Calculations with VASP at the PBEsol level have now been completed for 9 crystals of four elements, and the table gives their minimum direct gap, effective electron mass and formation energy.

| crystal | structure | minimum direct gap (eV) | electron mass (mₑ) | formation energy (eV/atom) |
|---|---|---|---|---|
| La2ScAlO6 | Fm-3m | 3.15 | 0.57 | −3.471 |
| AlGa2BN4 | R3m | 2.87 | 0.41 | −0.773 |
| ZrSn2Pb3O9 | Amm2 | 2.66 | 0.45 | −1.858 |
| CsLuCdSe3 | Cmcm | 2.04 | 0.21 | −1.314 |
| Al2GaInO6 | P-6m2 | 2.03 | 0.26 | −2.115 |
| SrLa2SnO6 | P2_1/c | 1.84 | 0.51 | −2.800 |
| ZrSiGe4N8 | R3m | 1.82 | 0.23 | −0.462 |
| Al2Cu2TeS3 | C2 | 1.16 | 0.22 | −0.663 |
| ZnCd2HgTe4 | Pm | 0.32 | 0.03 | −0.306 |

For formation energy, the range runs from −3.471 eV/atom for La2ScAlO6 up to −0.306 eV/atom for ZnCd2HgTe4. With some exceptions, the crystals whose formation energy is higher show a smaller effective electron mass.

The trend does not hold for ZrSiGe4N8 and CsLuCdSe3. Although ZrSiGe4N8 has the higher formation energy (−0.462 eV/atom against −1.314 eV/atom), its effective electron mass is larger: 0.23 mₑ against 0.21 mₑ. Taking the 4 crystals that contain oxygen separately, their mean formation energy is −2.561 eV/atom, and that of the others −0.704 eV/atom.